The table below lists 14 crystals that contain carbon with their Poisson's ratio and shear modulus. All of these values come from PET-OMat-S calculations run in UPET.

```
crystal	Poisson's ratio	shear modulus (GPa)
Ta6NbC7 (Immm)	0.2636	176.29
TaNbVC3 (C2/m)	0.2414	181.19
Ta2GaC (R3m)	0.2642	106.84
Ta6CN2 (C2/m)	0.3203	103.04
Ta2Nb2C3 (I4/mmm)	0.2700	144.44
ZrHf2CN2 (P-3m1)	0.2417	149.96
Cu4SeC4S3N4 (R3m)	0.3297	17.90
Hf2Ti2C3N (R-3m)	0.2088	170.25
Ti5C2N3 (C2/m)	0.2032	183.13
HfNbCN (I4_1md)	0.2496	154.58
Fe8CN (Fm-3m)	0.3730	44.47
ZrV2C (Cmcm)	0.2640	107.39
ZrTiC2 (P4/nmm)	0.2101	158.70
Ti3SiC4 (P-43m)	0.3708	45.42
```

If you scan the Poisson's ratio column, the top value belongs to Fe8CN with 0.3730 and the bottom value to Ti5C2N3 with 0.2032. In general, a higher shear modulus comes with a lower Poisson's ratio in this table, with some exceptions. One pair that breaks the pattern is Ta6NbC7 and ZrHf2CN2. The shear modulus of Ta6NbC7 is 176.29 GPa and that of ZrHf2CN2 is 149.96 GPa, yet the Poisson's ratio of Ta6NbC7, 0.2636, is higher than the 0.2417 of ZrHf2CN2. Look also at TaNbVC3 and Hf2Ti2C3N. Here TaNbVC3 has the higher shear modulus, 181.19 GPa against 170.25 GPa, while its Poisson's ratio, at 0.2414, is higher than that of Hf2Ti2C3N, which is 0.2088. A quick split helps here: the 3 crystals that contain hafnium come to 0.2334 in mean Poisson's ratio, the others to 0.2828.